Calculated values of the refractive index and effective hole mass for 6 crystals that contain antimony are collected in the table. The calculations used PBE+D3(BJ) in Quantum ESPRESSO 7.5.

```
crystal      structure  long-wavelength refractive index  hole mass (mₑ)
SbSBr             Pnma                               3.0            0.68
BiSbI3Cl3           P3                               2.4            1.66
SbI3               R-3                               2.8            1.16
SbAsI6              R3                               2.9            0.90
BiSbI6              R3                               2.7            1.35
AlSb       zinc blende                               3.4            0.18
```

The refractive index ranges from 2.4 for BiSbI3Cl3 to 3.4 for AlSb. Ordering the crystals by refractive index gives the reverse of the sequence by effective hole mass, without exception.